### Computed maximum shift of a host atom and outward shift of the neighbours for a set of point defects in crystals that contain gallium

The following table summarises calculated maximum shift of a host atom and outward shift of the neighbours for 11 point defects in crystals that contain gallium, obtained with PBEsol in VASP.

```json
[
  {"crystal": "GaIn2As3", "crystal structure": "P3m1", "defect": "As-on-Ga antisite, cell of 24 atoms", "max. shift of a host atom (Å)": 0.1, "mean outward shift of neighbours (Å)": 0.1},
  {"crystal": "GaInAsP", "crystal structure": "P3m1", "defect": "In-on-Ga antisite (next to 1 As and 3 P), cell of 32 atoms", "max. shift of a host atom (Å)": 0.2, "mean outward shift of neighbours (Å)": 0.1},
  {"crystal": "GaAlSb2", "crystal structure": "P-4m2", "defect": "Al-on-Ga antisite, cell of 32 atoms", "max. shift of a host atom (Å)": 0.0, "mean outward shift of neighbours (Å)": 0.0},
  {"crystal": "AlGa2As3", "crystal structure": "P3m1", "defect": "As-on-Ga antisite (site 2 of 2), +3% biaxial strain in the (0001) plane, cell of 24 atoms", "max. shift of a host atom (Å)": 0.1, "mean outward shift of neighbours (Å)": 0.1},
  {"crystal": "AlGa2Sb3", "crystal structure": "P3m1", "defect": "Sb vacancy (next to 4 Ga), cell of 23 atoms", "max. shift of a host atom (Å)": 0.9, "mean outward shift of neighbours (Å)": -0.3},
  {"crystal": "Ga2CS", "crystal structure": "R3m", "defect": "Ga vacancy (4-fold site), cell of 27 atoms", "max. shift of a host atom (Å)": 0.3, "mean outward shift of neighbours (Å)": 0.3},
  {"crystal": "AlGa2SbP2", "crystal structure": "P3m1", "defect": "Sb-on-Al antisite, cell of 24 atoms", "max. shift of a host atom (Å)": 0.3, "mean outward shift of neighbours (Å)": 0.2},
  {"crystal": "GaTe", "crystal structure": "rock salt", "defect": "Te-on-Ga antisite, cell of 32 atoms", "max. shift of a host atom (Å)": 0.1, "mean outward shift of neighbours (Å)": 0.1},
  {"crystal": "Sc3GaN4", "crystal structure": "P-43m", "defect": "Sc vacancy, cell of 31 atoms", "max. shift of a host atom (Å)": 0.3, "mean outward shift of neighbours (Å)": 0.3},
  {"crystal": "GaAlP2", "crystal structure": "Pmn2_1", "defect": "P vacancy (next to 1 Al and 3 Ga), +1.5% biaxial strain in the (001) plane, cell of 31 atoms", "max. shift of a host atom (Å)": 0.4, "mean outward shift of neighbours (Å)": -0.2},
  {"crystal": "GaInSbP", "crystal structure": "R3m", "defect": "Ga-on-In antisite, −0.75% biaxial strain in the (0001) plane, cell of 28 atoms", "max. shift of a host atom (Å)": 0.1, "mean outward shift of neighbours (Å)": -0.1}
]
```

Neither a rising nor a falling tendency of the maximum shift of a host atom with the outward shift of the neighbours can be made out in these data. For the 5 crystals that contain aluminium, the outward shift of the neighbours averages 0.0 Å. The remaining entries average 0.1 Å.